**Table of ionisation energy, surface energy, band gap and electron affinity for films with (110) faces**

The following table contains the ionisation energy, surface energy, band gap and electron affinity of 6 films with (110) faces. These values were obtained by calculation with optB88-vdW, run in CP2K 2026.2.

```
crystal,crystal structure,film,ionisation energy (eV),surface energy (J/m²),band gap (eV),electron affinity (eV)
YIrC2(110),Amm2,8.5 Å,3.927,1.517,0.272,3.655
ZnSnAs2(110),I-42d,10.3 Å,4.885,0.690,0.357,4.528
PtI2(110),P2_1/c,10.3 Å,5.557,0.340,0.477,5.080
CdO(110),zinc blende,7.3 Å,5.951,0.935,0.634,5.317
SnS(110),Pnma,7.6 Å,5.213,0.512,1.167,4.046
Ta2O5(110),Cmmm,14.9 Å,6.649,0.878,2.337,4.312
```

Of the crystals in the table, Ta2O5(110) had the largest band gap, at 2.337 eV, and YIrC2(110) the smallest, at 0.272 eV. On the whole, where the ionisation energy was higher, the band gap was larger too. One exception was PtI2(110), whose ionisation energy of 5.557 eV was higher than the 5.213 eV of SnS(110), while its band gap, 0.477 eV, was smaller than that of SnS(110), 1.167 eV.